This entry records calculated defect formation energy, maximum shift of a host atom and outward shift of the neighbours for 9 oxygen vacancies. All values were obtained with MACE-MPA-0 as implemented in MACE.

```
crystal      crystal structure                                               defect  defect formation energy (eV)  max. shift of a host atom (Å)  mean outward shift of neighbours (Å)
BaTiO3                    P4mm            O vacancy (2-fold site), cell of 39 atoms                          4.55                          0.225                                  0.21
MgZnO2                      Cm            O vacancy (site 8 of 8), cell of 31 atoms                          4.78                          0.325                                 −0.20
Si3GeSn4O16               Imm2            O vacancy (site 5 of 8), cell of 23 atoms                          4.08                          0.684                                 −0.16
KCaCO3F                  P-6m2                          O vacancy, cell of 27 atoms                          4.44                          0.266                                 −0.26
ScAl3O6                     Cm  O vacancy (next to 2 Al and 1 Sc), cell of 29 atoms                          7.30                          0.436                                 −0.05
SiGeSn2O8                 P2/m  O vacancy (next to 1 Ge and 2 Sn), cell of 47 atoms                          3.93                          0.222                                  0.00
Ga2CO                     P3m1                          O vacancy, cell of 35 atoms                          3.60                          0.238                                 −0.13
In2O3                     R-3c                          O vacancy, cell of 29 atoms                          4.17                          0.230                                 −0.06
In6PtGe2O9               Fm-3m           O vacancy (14-fold site), cell of 35 atoms                          2.92                          0.107                                  0.00
```

The O vacancy in Si3GeSn4O16 shows the largest maximum shift of a host atom, 0.684 Å, whereas the O vacancy in In6PtGe2O9 shows the smallest, 0.107 Å. Crystals with a larger outward shift of the neighbours tend to have a smaller maximum shift of a host atom. Comparing the O vacancy in Si3GeSn4O16 with the O vacancy in KCaCO3F gives a counterexample. The outward shift of the neighbours is larger for the O vacancy in Si3GeSn4O16 (−0.16 Å against −0.26 Å), while the maximum shift of a host atom is larger (0.684 Å against 0.266 Å). The comparison of the O vacancy in ScAl3O6 with the O vacancy in Ga2CO gives one more exception. The O vacancy in ScAl3O6 has the larger outward shift of the neighbours (−0.05 Å, against −0.13 Å for the O vacancy in Ga2CO), while its maximum shift of a host atom of 0.436 Å is nonetheless larger than the 0.238 Å found for the O vacancy in Ga2CO. All defects are taken as neutral. Their energies are given for exchange of atoms with the pure elements.